**Results for films with (11-20) faces: ionisation energy, minimum direct gap and electron affinity**

Each of the 12 films with (11-20) faces in the table was calculated with HSE06 in the unnamed code, and the columns give the resulting ionisation energy, minimum direct gap and electron affinity. These calculations start from structures relaxed with another method, PBEsol.

```
crystal             crystal structure    film  ionisation energy (eV)  minimum direct gap (eV)  electron affinity (eV)
HfTiCo2Sb2(11-20)                 R3m   6.3 Å                   4.299                     0.52                    3.78
GaAgBrN(11-20)                    R3m   5.0 Å                   6.153                     1.81                    4.46
LiCuBrCl(11-20)                  P3m1   7.8 Å                   6.487                     4.11                    2.37
CdPbSeS(11-20)                    R3m   8.3 Å                   5.699                     2.59                    3.28
SrCdSnH2(11-20)                  P3m1  14.2 Å                   4.314                     1.12                    3.68
AlInSbAs(11-20)                  P3m1   6.5 Å                   5.457                     1.63                    4.22
B2PN(11-20)                      P3m1  10.1 Å                   4.930                     1.57                    3.68
CdHgTeS(11-20)                    R3m   8.7 Å                   5.848                     1.70                    4.14
Cs2TiBr3Cl3(11-20)                R3m  14.8 Å                   7.275                     2.93                    4.35
Cd2H2BrClO2(11-20)               P3m1   3.7 Å                   8.348                     4.81                    3.54
GaIn3N4(11-20)                    R3m   3.4 Å                   6.078                     2.27                    3.87
Y2ScGaN4(11-20)                   R3m   6.6 Å                   3.792                     2.05                    1.75
```

Of all entries, Cd2H2BrClO2(11-20) has the largest minimum direct gap, 4.81 eV, and HfTiCo2Sb2(11-20) the smallest, 0.52 eV. Where the ionisation energy is higher, the minimum direct gap is usually larger too. Against this tendency, GaAgBrN(11-20) combines a higher ionisation energy than CdPbSeS(11-20) (6.153 eV against 5.699 eV) with a minimum direct gap that is smaller (1.81 eV against 2.59 eV). Likewise, AlInSbAs(11-20) has a higher ionisation energy than Y2ScGaN4(11-20), with 5.457 eV against 3.792 eV, and yet the minimum direct gap of AlInSbAs(11-20), at 1.63 eV, is smaller than the value of 2.05 eV for Y2ScGaN4(11-20). The mean minimum direct gap is 3.95 eV among the 3 crystals that contain chlorine and 1.70 eV among the others.